Below are the elastic constant C44 and band gap of 13 crystals of space group P-3m1 that contain germanium, each calculated with PBEsol using VASP.

| crystal | C44 (GPa) | band gap (eV) |
|---|---|---|
| Rb2GeF6 | 9.8 | 6.03 |
| K2GeF6 | 7.5 | 6.02 |
| Ge2PbTe3 | 58.4 | 0.35 |
| CuAuGe2 | 37.1 | 0.00 |
| Mg3ZnGe2O8 | 54.4 | 2.80 |
| Si3Ge | 46.1 | 0.28 |
| Mg2GeO4 | 63.8 | 3.43 |
| Ti3MoGe2 | 37.2 | 0.00 |
| Ge3SeS2 | 73.6 | 0.00 |
| CuAgGe2 | 34.5 | 0.00 |
| GeSn | 21.2 | 0.00 |
| AlCo2Ge2 | 61.2 | 0.00 |
| SiGe5 | 47.1 | 0.19 |

I find no clear link between the elastic constant C44 and the band gap for these crystals.

As is usual for PBEsol, the calculated band gaps are likely smaller than measured values.